**Crystals of space group R3c that contain oxygen: lattice parameter a, formation energy and density**

This table holds calculated lattice parameter a, formation energy and density for 6 crystals of space group R3c that contain oxygen. The method was SevenNet-l3i5, run in SevenNet.

```
crystal  a (Å)  formation energy (eV/atom)  density (g/cm³)
TiZnO3   5.145                      -2.358             5.03
ScGaO3   5.226                      -2.645             4.91
HfZnO3   5.343                      -2.640             8.15
ZnSnO3   5.345                      -1.521             6.56
ZrZnO3   5.382                      -2.494             5.58
AlBiO3   5.410                      -2.088             8.31
```

Crystals with a larger lattice parameter a tend to have a higher density as well. The rule is not strict. ZrZnO3 and HfZnO3 break the pattern. With 5.382 Å against 5.343 Å, ZrZnO3 has the larger lattice parameter a. Its density of 5.58 g/cm³ is lower than the 8.15 g/cm³ of HfZnO3. AlBiO3 has the largest lattice parameter a in the table, at 5.410 Å. TiZnO3 has the smallest lattice parameter a, at 5.145 Å.